### Table of band gap and surface energy for films that contain nitrogen

Below are the band gap and surface energy of 10 films that contain nitrogen. All values were calculated with AM05, using SIESTA.

| crystal | crystal structure | film | band gap (eV) | surface energy (J/m²) |
|---|---|---|---|---|
| ZrNF(110) | half-Heusler | 3.6 Å | 3.5 | 0.614 |
| AlN(11-20) | wurtzite | 4.7 Å | 2.2 | 2.604 |
| TiHgN2(11-20) | P3m1 | 6.9 Å | 1.6 | 1.186 |
| SrZnNF(100) | P4/nmm | 7.3 Å | 1.2 | 0.867 |
| InN(110) | zinc blende | 12.5 Å | 0.4 | 1.358 |
| Ba2N(10-11) | R-3m | 10.1 Å | 0.0 | 0.450 |
| Hf3C2N(001) | I4/mmm | 6.9 Å | 0.0 | 2.098 |
| YSc2N3(110) | I4/mmm | 9.3 Å | 0.0 | 1.091 |
| Cd2NF(11-20) | R-3m | 6.9 Å | 0.0 | 1.086 |
| Na3N(11-20) | P6/mmm | 8.9 Å | 0.0 | 0.346 |

The surface energy does not follow the band gap in any evident way in this table. The surface energy ranges from 0.346 J/m² for Na3N(11-20) to 2.604 J/m² for AlN(11-20).